# Distance to the site's neighbours and change in volume per atom for a set of point defects in crystals that contain zinc

Here we list distance to the site's neighbours and change in volume per atom for 18 point defects in crystals that contain zinc. The calculations used MACE-MPA-0 and were run in MACE 0.3.16.

```
crystal	crystal structure	defect	mean distance to neighbours (Å)	change in volume (%)
BaZnSbF	P4/nmm	Li-doped, cell of 32 atoms	2.80	0.69
Zn4CdTe4Se	Imm2	Hg-doped, cell of 50 atoms	2.80	0.09
Y3ZnTlP4	P-43m	Mg-doped, cell of 36 atoms	2.77	-2.50
Zn4Cd2Te3S3	Cm	In-doped, cell of 36 atoms	2.66	-0.09
Zn6SeS5	P3m1	Br-doped, cell of 48 atoms	2.66	0.73
ZnBeTeSe	P3m1	Li-doped, cell of 36 atoms	2.58	1.82
ZnCdHg2Te4	Pmm2	12.5% As	2.58	-3.10
ZnBe4Cu	F-43m	12.5% Pt	2.55	0.94
MgZnSe2	P-4m2	Ga-doped, cell of 32 atoms	2.50	-1.15
Zn3Cd2Hg3S8	P3m1	16.7% Au	2.49	0.84
ZnAg2GeSe4	I-4	Ga-doped, cell of 40 atoms	2.45	0.08
ZnCu2GeS4	Pmn2_1	12.5% Ga	2.35	-0.01
Mg2ZnO3	I4/mmm	25% Li, +1.6% biaxial strain in the (001) plane	2.16	-1.37
ZnCdW2O8	P2	12.5% N	2.15	1.00
MgZnO2	P3m1	Mn-doped, +3% biaxial strain in the (0001) plane, cell of 36 atoms	2.09	0.65
ZnSnO2	Pm	25% N	2.07	-3.71
MgZnGeO4	C2/m	12.5% N	1.76	0.56
InGaZnO4	R3m	B-doped, cell of 28 atoms	1.54	-3.72
```

The distance to the site's neighbours is almost equal for Li-doped BaZnSbF and Mg-doped Y3ZnTlP4, at 2.80 Å and 2.77 Å. The change in volume per atom is not: 0.69 % for Li-doped BaZnSbF, -2.50 % for Mg-doped Y3ZnTlP4. Knowing the distance to the site's neighbours of a crystal here does not help predict its change in volume per atom. Mean distance to the site's neighbours: 1.96 Å for the 6 crystals that contain oxygen, 2.60 Å for the others.